Crystals of the CsCl type: mean nearest-neighbour distance and Debye temperature

We calculated the mean nearest-neighbour distance and Debye temperature of 8 crystals of the CsCl type with vdW-DF-cx. The calculations were run in SIESTA 5.4.2. The results are in the table.

\begin{tabular}{lrr}
\hline
crystal & mean nearest-neighbour distance (Å) & elastic Debye temperature (K) \\
\hline
LuAu & 3.0126 & 216.2 \\
TaNb & 2.8449 & 252.3 \\
VRu & 2.5838 & 404.8 \\
FeRh & 2.5797 & 395.8 \\
VFe & 2.4658 & 439.6 \\
VMn & 2.4637 & 624.8 \\
AlCo & 2.4615 & 620.5 \\
MnCo & 2.4437 & 534.3 \\
\hline
\end{tabular}

Of all the crystals, LuAu has the largest mean nearest-neighbour distance (3.0126 Å). MnCo has the smallest mean nearest-neighbour distance (2.4437 Å). The mean nearest-neighbour distance and the Debye temperature tend to move in opposite directions. A crystal with a larger mean nearest-neighbour distance usually has a lower Debye temperature.

The trend does not hold for VMn and MnCo. VMn has a mean nearest-neighbour distance of 2.4637 Å and MnCo one of 2.4437 Å. Still, the Debye temperature of VMn is higher: 624.8 K against 534.3 K. The mean nearest-neighbour distance of VFe (2.4658 Å) is close to that of AlCo (2.4615 Å). The Debye temperature is not close, though. It is 439.6 K for VFe and 620.5 K for AlCo.